### Crystals that contain tantalum: Fermi velocity and formation energy

9 crystals that contain tantalum listed. Their Fermi velocity and formation energy were calculated with PBEsol, run in the unnamed code.

```
crystal  structure  mean Fermi velocity (×10⁵ m/s)  formation energy (eV/atom)
Ta2F          Fmmm                            5.06                      -0.809
Ta2AgRu     I4/mmm                            4.97                       0.073
TiTa          R-3m                            4.33                       0.152
TaAl         P-3m1                            4.21                      -0.006
TaMoN          R3m                            4.07                      -0.604
TiTaMo2       Cmm2                            3.79                      -0.042
TaVPC        P-6m2                            3.59                       0.028
ZrTa         P-3m1                            2.95                       0.249
TaAu        P4/nmm                            2.86                      -0.101
```

In this table, formation energy does not track Fermi velocity in any visible way. Ta2F has the highest Fermi velocity in the table, 5.06 ×10⁵ m/s. TaAu has the lowest, 2.86 ×10⁵ m/s.